### Crystals that contain caesium: calculated effective electron mass, effective hole mass and band gap

This table contains 10 crystals that contain caesium. Their effective electron mass, effective hole mass and band gap were computed in PySCF with LDA. Relaxation of the crystal structures was carried out earlier with PBE.

```
crystal,electron mass (mₑ),hole mass (mₑ),band gap (eV)
CsPbBr2Cl (P4/mmm),0.22,0.18,1.70
CsPbBrCl2 (P4/mmm),0.22,0.18,1.69
Cs2K2Ag2BiSb (Pm),0.20,1.27,0.82
Cs4Ag2BiSb (Amm2),0.20,1.45,0.81
Cs2TeSe2 (Cmc2_1),0.54,1.27,0.66
CsKSe3 (Cmc2_1),0.57,2.20,0.62
Cs3La3Si2Cl4 (Cc),0.58,1.86,0.58
CsK3Se6 (Cm),0.56,1.70,0.57
Cs3La3Si2Br4 (Cc),0.60,1.60,0.52
Cs3KSe6 (Cm),0.48,1.92,0.51
```

The band gap ranges from 0.51 eV for Cs3KSe6 to 1.70 eV for CsPbBr2Cl. Crystals with a larger band gap tend to have a smaller effective hole mass. This tendency is not followed by CsKSe3 and Cs3La3Si2Br4. Although CsKSe3 has the larger band gap (0.62 eV, compared with 0.52 eV for Cs3La3Si2Br4), its effective hole mass of 2.20 mₑ is larger than the 1.60 mₑ of Cs3La3Si2Br4. For the 3 entries that contain chlorine, the mean band gap comes to 1.32 eV. The other entries give a mean of 0.64 eV.